We calculated the change in volume per atom, distance to the site's neighbours and maximum gap near the Fermi level of 9 antimony-doped crystals. The calculations used PBE and were run in the unnamed plane-wave code.

| crystal | crystal structure | defect | change in volume (%) | mean distance to neighbours (Å) | max. gap near the Fermi level (eV) |
|---|---|---|---|---|---|
| Ga2In2AsP3 | Cmm2 | Sb-doped, cell of 32 atoms | 1.481 | 2.6886 | 0.29 |
| Mg2ZnCdTe4 | P1 | Sb-doped, cell of 32 atoms | 2.933 | 3.0797 | 0.83 |
| Si3SnO8 | P2/m | Sb-doped, cell of 48 atoms | 3.983 | 2.0805 | 1.88 |
| GaP | zinc blende | Sb-doped, cell of 54 atoms | 1.415 | 2.5701 | 1.33 |
| SrHgPBr | Pmm2 | Sb-doped, cell of 32 atoms | 1.219 | 2.7238 | 0.67 |
| Al3AsP2 | P3m1 | Sb-doped, cell of 48 atoms | 1.565 | 2.5923 | 1.40 |
| ZnCdGeSnO6 | R3 | Sb-doped, cell of 40 atoms | 0.700 | 2.0528 | 1.30 |
| SiO2 | P4_2/mnm | Sb-doped, cell of 24 atoms | 9.102 | 2.0521 | 2.07 |
| Ti3Si3N8 | P-6 | Sb-doped, cell of 42 atoms | 2.902 | 2.0743 | 1.49 |

The change in volume per atom is largest for Sb-doped SiO2 (9.102 %) and smallest for Sb-doped ZnCdGeSnO6 (0.700 %). Crystals with a larger change in volume per atom mostly have a larger maximum gap near the Fermi level as well. An exception to the trend: Sb-doped Ga2In2AsP3 has a larger change in volume per atom than Sb-doped ZnCdGeSnO6 (1.481 % against 0.700 %), but a smaller maximum gap near the Fermi level (0.29 eV against 1.30 eV). Sb-doped Mg2ZnCdTe4 and Sb-doped GaP form one more exception. The change in volume per atom is larger for Sb-doped Mg2ZnCdTe4 (2.933 %) than for Sb-doped GaP (1.415 %). The maximum gap near the Fermi level, however, is smaller for Sb-doped Mg2ZnCdTe4. It is 0.83 eV, compared with 1.33 eV for Sb-doped GaP. The 3 crystals that contain silicon have a mean change in volume per atom of 5.329 %. The others have a mean of 1.552 %.